We calculate the minimum direct gap, formation energy and elastic constant C13 of 11 crystals that contain cadmium with r2SCAN, running the unnamed code, and collect the results in this table. Unlike the other columns, the mean atomic mass follows from the formula rather than from the calculations.

| crystal | minimum direct gap (eV) | formation energy (eV/atom) | C13 (GPa) | mean atomic mass (u) |
|---|---|---|---|---|
| CdTe (wurtzite) | 1.2 | -0.56 | 26.7 | 120.0 |
| MgZnCdTe3 (P3m1) | 1.6 | -0.71 | 26.9 | 97.5 |
| CdS (wurtzite) | 1.6 | -0.83 | 44.6 | 72.2 |
| MgCdO2 (P3m1) | 1.3 | -1.97 | 89.6 | 42.2 |
| Cd5HgSeS5 (P31m) | 1.2 | -0.72 | 42.9 | 83.5 |
| GaCd2CuS4 (I-42m) | 1.0 | -0.75 | 61.5 | 60.8 |
| ZnCd2Se2S (I-4m2) | 1.3 | -0.80 | 51.2 | 80.0 |
| BeCd2Se2S (I-4m2) | 1.7 | -0.78 | 53.1 | 70.6 |
| CdSnO3 (R3c) | 1.5 | -1.63 | 115.8 | 55.8 |
| CdS (P6_3mc) | 1.6 | -0.83 | 43.7 | 72.2 |
| CdSnO3 (R32) | 1.3 | -1.60 | 106.0 | 55.8 |

- CdTe shows the lowest elastic constant C13 (26.7 GPa), while CdSnO3 (R3c) shows the highest (115.8 GPa).
- The data show a tendency for the mean atomic mass to fall as the elastic constant C13 rises, so crystals with a higher elastic constant C13 mostly show a lower mean atomic mass.
- Compare ZnCd2Se2S with CdS (P6_3mc): ZnCd2Se2S has a higher elastic constant C13 (51.2 GPa against 43.7 GPa), and still its mean atomic mass is higher (80.0 u against 72.2 u).
- The 3 crystals that contain oxygen have a mean elastic constant C13 of 103.8 GPa. The others average 43.8 GPa.

Some of these crystals exist only on paper, and the calculations do not show whether all of them can be made.